### Table of density, density of states near the Fermi level and lattice parameter a for crystals of space group I4_1/amd that contain nitrogen

This table collects the calculated density, density of states near the Fermi level and lattice parameter a of 6 crystals of space group I4_1/amd that contain nitrogen. All values come from PBE calculations carried out in CP2K 2026.2.

| crystal | density (g/cm³) | DOS within 0.2 eV of the Fermi level (states/eV per atom) | a (Å) |
|---|---|---|---|
| V2N | 5.938 | 0.92 | 4.0074 |
| Ti2N | 4.764 | 0.44 | 4.1531 |
| Mo2N | 9.423 | 0.71 | 4.2601 |
| W2N | 17.455 | 0.56 | 4.2839 |
| TiNbN2 | 6.800 | 0.48 | 4.3538 |
| Ta2N | 15.761 | 0.40 | 4.4050 |

The density ranges from 4.764 g/cm³ for Ti2N to 17.455 g/cm³ for W2N. Crystals with a higher density tend to have a larger lattice parameter a as well. The tendency does not hold for V2N and Ti2N. Here the crystal with the higher density, V2N (5.938 g/cm³ against 4.764 g/cm³), has the smaller lattice parameter a (4.0074 Å against 4.1531 Å).